### Minimum direct gap, surface energy and electron affinity of films with (11-20) faces that contain oxygen

Using VASP at the PBEsol level, we obtain the minimum direct gap, surface energy and electron affinity for 7 films with (11-20) faces that contain oxygen. The table below summarizes them.

| crystal | crystal structure | film | minimum direct gap (eV) | surface energy (J/m²) | electron affinity (eV) |
|---|---|---|---|---|---|
| LiAlO2(11-20) | R-3m | 14.0 Å | 3.6 | 2.21 | 2.215 |
| AlGaO3(11-20) | R3c | 7.3 Å | 2.3 | 1.79 | 4.819 |
| AlAgO2(11-20) | P6_3/mmc | 7.2 Å | 1.5 | 1.40 | 3.744 |
| LuYO3(11-20) | P6_3/mmc | 3.6 Å | 3.1 | 1.08 | 2.095 |
| ZnCdO2(11-20) | P3m1 | 10.1 Å | 0.7 | 0.73 | 5.108 |
| KSbO3(11-20) | R-3 | 10.8 Å | 2.4 | 0.71 | 4.062 |
| Cd2H2BrClO2(11-20) | P3m1 | 9.2 Å | 2.6 | 0.36 | 4.213 |

- As a rule, though not without exception, the crystals with the larger minimum direct gap show the smaller electron affinity.
- Cd2H2BrClO2(11-20) and AlAgO2(11-20) depart from the trend. With a minimum direct gap of 2.6 eV, Cd2H2BrClO2(11-20) exceeds AlAgO2(11-20) (1.5 eV), yet the electron affinity of Cd2H2BrClO2(11-20), 4.213 eV, is larger than that of AlAgO2(11-20), 3.744 eV.
- The electron affinity spans a range from 2.095 eV for LuYO3(11-20) to 5.108 eV for ZnCdO2(11-20).